### Films that contain potassium compared by electron affinity, ionisation energy and band gap

Using CP2K with PBE+D3(BJ), electron affinity, ionisation energy and band gap were calculated for 6 films that contain potassium. The table gives the results. Relaxation of the structures was done separately, with PBE, before the runs listed here.

\begin{tabular}{lrrrrr}
\hline
crystal & crystal structure & film & electron affinity (eV) & ionisation energy (eV) & band gap (eV) \\
\hline
K2O(0001) & P-3 & 4.5 Å & 1.10 & 1.632 & 0.53 \\
CsKSnCl6(110) & F-43m & 14.9 Å & 4.71 & 7.291 & 2.58 \\
KBrO3(11-20) & R3m & 9.1 Å & 2.45 & 6.610 & 4.16 \\
KSbS2(001) & C2/c & 14.8 Å & 3.41 & 4.839 & 1.43 \\
KSbO3(11-20) & R-3 & 11.0 Å & 3.92 & 6.115 & 2.19 \\
K2Ge2CS(11-20) & P3m1 & 7.0 Å & 1.24 & 1.661 & 0.43 \\
\hline
\end{tabular}

Between K2O(0001) (1.632 eV) and CsKSnCl6(110) (7.291 eV) lies the whole spread of ionisation energy in this table. In general, ionisation energy and band gap go up together here, with a few departures. Compare CsKSnCl6(110) with KBrO3(11-20). The ionisation energy of CsKSnCl6(110) is 7.291 eV, that of KBrO3(11-20) 6.610 eV, and yet the band gap of CsKSnCl6(110) (2.58 eV) is smaller than that of KBrO3(11-20) (4.16 eV).